## Computed density and mean nearest-neighbour distance for crystals that contain aluminium

The density and mean nearest-neighbour distance of 10 crystals that contain aluminium are given below. Each value is a calculated result. The calculations used PET-OMAD-S in UPET 0.3.1.

| crystal | density (g/cm³) | mean nearest-neighbour distance (Å) |
|---|---|---|
| ZrAlCu (Imma) | 6.336 | 2.683 |
| NbCrAlC (P-6m2) | 6.048 | 2.215 |
| Ti3Nb3Al2C4 (P-3m1) | 5.649 | 2.253 |
| Sc2AlInN4 (C2/m) | 5.523 | 2.155 |
| Y2AlN3 (C2/m) | 5.368 | 2.175 |
| Al3Ga2InSb6 (Cm) | 4.954 | 2.665 |
| Al2Te3 (R3) | 4.698 | 2.583 |
| Al2Ga3Sb3P2 (R3m) | 4.588 | 2.484 |
| Sc2AlN3 (C2/m) | 4.286 | 2.117 |
| Al2Ga2AsP3 (Cm) | 3.588 | 2.372 |

The mean nearest-neighbour distance does not follow the density in any clear way here. The mean nearest-neighbour distance ranges from 2.117 Å to 2.683 Å. The low end is Sc2AlN3. The high end is ZrAlCu.